I used VASP with PBEsol to calculate the surface energy and mean nearest-neighbour distance of 14 films that contain cobalt. The table collects the results.

```
crystal,crystal structure,film,surface energy (J/m²),mean nearest-neighbour distance (Å)
TiAlCo2(110),P4/mmm,4.1 Å,2.103,2.3848
Ti2CoAuGe2(100),Pmn2_1,3.8 Å,1.638,2.3460
Co2P(010),Pnma,6.9 Å,2.453,2.1746
NbCoPb(110),half-Heusler,4.2 Å,1.762,2.4140
CoNi2Si6(100),Immm,3.8 Å,1.652,2.2872
CoCuSi2(010),Pmn2_1,5.2 Å,2.053,2.2925
CoNiSi4(100),Pmmn,5.6 Å,1.851,2.2932
TaCo2Mo(110),Pmmm,8.6 Å,2.809,2.5051
MnFeCo(100),I4mm,4.2 Å,2.795,2.3902
Al4Co(001),I4/m,5.7 Å,1.396,2.5345
Al2GaCo2(11-20),P3m1,8.0 Å,1.895,2.3881
FeCoNi(010),Imm2,7.0 Å,2.765,2.4266
CoPtSiGe(100),P2_1,14.3 Å,0.937,2.3544
CoNiB2(110),Amm2,4.1 Å,2.057,1.8858
```

I see no clear relation between the mean nearest-neighbour distance and the surface energy in this table. I split the table into the 4 crystals that contain silicon and the others. The mean surface energy is 1.623 J/m² for the first group and 2.167 J/m² for the second.